Computed minimum direct gap and lattice parameter a of crystals of space group R3m that contain sulfur

SIESTA 5.4.2 calculations at the PBE+D3(BJ) level provide the minimum direct gap and lattice parameter a listed here for 10 crystals of space group R3m that contain sulfur. Unlike the other columns, the mean atomic mass comes directly from the formula.

```
crystal,minimum direct gap (eV),mean atomic mass (u),a (Å)
ZnS,2.4,49,3.83
MgS,3.5,28,4.03
Al2SeS,2.5,41,3.65
AlAgS2,1.7,50,3.49
Mg4CdS5,2.4,37,4.04
In2SeS,0.4,85,3.99
Ga2SeS,1.1,63,3.71
AgGaS2,0.9,60,3.57
CdS,1.3,72,4.15
CdZnS2,1.5,60,3.98
```

Lattice parameter a ranges from 3.49 Å for AlAgS2 to 4.15 Å for CdS. There is no clear link between lattice parameter a and minimum direct gap among these crystals. A mean lattice parameter a of 4.06 Å is found for the 3 crystals that contain cadmium, against 3.75 Å for the others. The series Al2SeS 3.65 Å, Ga2SeS 3.71 Å, In2SeS 3.99 Å changes one element down a group, and each step raises the lattice parameter a.